### Crystals of space group P-31m: volume per atom and band gap

We take 11 crystals of space group P-31m and compare their volume per atom and band gap, calculated with PBEsol using CP2K. The formula alone gives the mean atomic mass. It does not depend on the calculations. Keep in mind that PBEsol usually gives band gaps below the measured ones.

```
crystal  mean atomic mass (u)  volume per atom (Å³)  band gap (eV)
CdP2O6                     30                 9.816           3.98
CdAs2O6                    40                11.328           1.92
SrSb2O6                    47                15.261           2.33
Ag2SnF6                    50                15.644           0.58
CdSb2O6                    50                13.386           0.81
BaSb2O6                    53                16.652           2.45
Hg2SnF6                    70                17.159           0.67
Zr10Ge7                    84                19.323           0.00
Zr10Sn7                   103                22.586           0.00
Ta2C                      125                13.545           0.00
Zr10Pb7                   139                23.428           0.00
```

As the volume per atom goes up, the mean atomic mass mostly goes up with it. BaSb2O6 breaks this: its volume per atom is larger than that of Ta2C, 16.652 Å³ against 13.545 Å³, yet its mean atomic mass is lower, 53 u against 125 u. Down one group, Zr10Ge7 19.323 Å³, Zr10Sn7 22.586 Å³, Zr10Pb7 23.428 Å³, the volume per atom increases each time.